Density and electronic permittivity of crystals that contain tantalum

The table lists density and electronic permittivity for 8 crystals that contain tantalum. All values were calculated with PBE in VASP 6.6.1.

| crystal | density (g/cm³) | electronic relative permittivity |
|---|---|---|
| YTaSi2O8 (I-4m2) | 5.565 | 4.2 |
| LaTaO4 (I-4m2) | 6.454 | 4.6 |
| TaSbO5 (Amm2) | 6.421 | 4.8 |
| YTaO4 (Cmmm) | 6.829 | 4.8 |
| Sr2Ta2O7 (Fd-3m) | 6.966 | 5.0 |
| TaAg2SbO6 (R-3) | 8.271 | 5.9 |
| NaLiTa2O4 (P-3m1) | 9.052 | 7.6 |
| TaCu3Te4 (P-43m) | 6.739 | 8.9 |

A higher density mostly goes with a higher electronic permittivity. Sr2Ta2O7 and TaCu3Te4 break the trend. The density is higher for Sr2Ta2O7 (6.966 g/cm³) than for TaCu3Te4 (6.739 g/cm³). The electronic permittivity is lower for Sr2Ta2O7 (5.0) than for TaCu3Te4 (8.9). The electronic permittivity is highest for TaCu3Te4 (8.9) and lowest for YTaSi2O8 (4.2). YTaO4 and TaCu3Te4 almost match in density (6.829 g/cm³, 6.739 g/cm³). In electronic permittivity they differ clearly (4.8, 8.9).